## Computed values of elastic constant C33 and mean nearest-neighbour distance, crystals of space group I4/mmm

We ran SevenNet-l3i5 calculations in SevenNet for 20 crystals of space group I4/mmm. The table gives the resulting elastic constant C33 and mean nearest-neighbour distance for each of them.

\begin{tabular}{lrr}
\hline
crystal & C33 (GPa) & mean nearest-neighbour distance (Å) \\
\hline
Cr2Ga & 328 & 2.47 \\
Mg5Zn2O7 & 248 & 2.13 \\
Cs2RbF3 & 36 & 2.92 \\
Sc4GaN5 & 345 & 2.17 \\
TaNb2C3 & 650 & 2.24 \\
Au8Sn & 126 & 2.97 \\
ZrHfTi2N4 & 545 & 2.20 \\
Ni2IrSi6 & 211 & 2.37 \\
Hf3C2N & 486 & 2.29 \\
Eu3In2O5F2 & 152 & 2.30 \\
Nb2S5 & 75 & 2.34 \\
Li4CuF5 & 77 & 2.01 \\
Ce2AuO4 & 173 & 2.27 \\
Sc2GaN3 & 330 & 2.15 \\
Na & 6 & 3.63 \\
Co2Pt3Si10 & 179 & 2.39 \\
BaRuBi2 & 47 & 3.09 \\
Co4NiGe10 & 140 & 2.43 \\
LiZn2Tl & 50 & 2.87 \\
Pt2BC2 & 1005 & 1.73 \\
\hline
\end{tabular}

Na has the largest mean nearest-neighbour distance of all entries (3.63 Å), while Pt2BC2 has the smallest (1.73 Å). Crystals with a larger mean nearest-neighbour distance mostly have a lower elastic constant C33. This does not hold for Cr2Ga and Li4CuF5. The mean nearest-neighbour distance of Cr2Ga is larger (2.47 Å against 2.01 Å), but its elastic constant C33 of 328 GPa is higher than the 77 GPa of Li4CuF5. The tendency also breaks down for TaNb2C3 and Mg5Zn2O7. Although TaNb2C3 has a larger mean nearest-neighbour distance than Mg5Zn2O7, 2.24 Å versus 2.13 Å, its elastic constant C33 of 650 GPa is higher than the 248 GPa of Mg5Zn2O7.